## Crystals of space group P6_3/mmc: density and volume per atom

Calculations with PBEsol in GPAW provided the density and volume per atom for the 6 crystals of space group P6_3/mmc in the following table. Mean atomic masses were obtained from the formulas, not from the calculations.

```
crystal	density (g/cm³)	mean atomic mass (u)	volume per atom (Å³)
MoTe2	8.0	117.05	24.4
TaS2	7.2	81.69	18.8
BaH2	4.7	46.45	16.4
Al	2.8	26.98	16.2
Cu	9.2	63.55	11.5
C	3.6	12.01	5.6
```

There is a tendency for the mean atomic mass to be higher where the volume per atom is larger. For BaH2 and Cu, the tendency is reversed. Although BaH2 has the larger volume per atom (16.4 Å³ against 11.5 Å³), its mean atomic mass of 46.45 u is lower than that of Cu, 63.55 u.